**Band gap, lattice parameter a and density for crystals with the corundum structure: calculated values**

The following table holds calculated values of the band gap, lattice parameter a and density for 6 crystals with the corundum structure. The calculations were done with PBEsol in the unnamed plane-wave code. Unlike the other columns, the mean atomic mass follows from the formula and not from the calculations.

| crystal | band gap (eV) | a (Å) | mean atomic mass (u) | density (g/cm³) |
|---|---|---|---|---|
| V2O3 | 0.00 | 4.78 | 30 | 5.3 |
| In2S3 | 0.45 | 6.57 | 65 | 4.9 |
| Rh2O3 | 0.63 | 5.11 | 51 | 8.1 |
| In2O3 | 1.11 | 5.51 | 56 | 7.2 |
| Ga2O3 | 2.70 | 5.00 | 37 | 6.4 |
| Al2O3 | 6.03 | 4.77 | 20 | 4.0 |

In this table, the ranking by mean atomic mass agrees exactly with the ranking by lattice parameter a. When one element is exchanged for heavier members of the same group, as in Al2O3 4.77 Å, Ga2O3 5.00 Å, In2O3 5.51 Å, the lattice parameter a rises at each step.